# Calculated mean nearest-neighbour distance and band gap of crystals that contain gallium

The table below lists the mean nearest-neighbour distance and band gap of 14 crystals that contain gallium, as calculated with LDA in VASP. The values of mean atomic mass were taken from the formulas and are not outputs of the calculations. It should be noted that LDA generally gives band gaps below the measured ones.

```
crystal            mean nearest-neighbour distance (Å)  band gap (eV)  mean atomic mass (u)
LaGa2Ni (Cmmm)                                   2.581            0.0                  84.3
Ga4Te3S3 (Immm)                                  2.603            0.0                  75.8
AlGa2InSe6 (R3)                                  2.525            0.0                  75.5
AlGa2InAs4 (Amm2)                                2.455            0.4                  72.6
Ga3InAs3P (Pm)                                   2.414            0.2                  72.5
GaFe2As (P2_1)                                   2.306            0.0                  64.1
AlGa3As3P (Pm)                                   2.390            0.9                  61.5
TiGa (P4/mmm)                                    2.743            0.0                  58.8
Ga2SeO2 (I4/mmm)                                 2.182            0.0                  50.1
Sc2GaIn2N5 (R3m)                                 2.212            1.6                  45.9
Sc2Ga2InN5 (R-3m)                                2.168            0.9                  41.4
Al2GaAsN2 (Imm2)                                 1.993            0.0                  37.8
Ga3AlN4 (P-43m)                                  1.901            2.5                  36.5
AlGaO3 (Cm)                                      1.814            3.4                  28.9
```

The mean nearest-neighbour distance ranges from 1.814 Å for AlGaO3 to 2.743 Å for TiGa. In general, crystals with a larger mean nearest-neighbour distance also have a higher mean atomic mass, although the relation is not strict. This does not hold for TiGa and AlGa2InAs4. The mean nearest-neighbour distance is 2.743 Å for TiGa and 2.455 Å for AlGa2InAs4, whereas the mean atomic mass is 58.8 u for TiGa and 72.6 u for AlGa2InAs4, so that the mean atomic mass of TiGa is lower.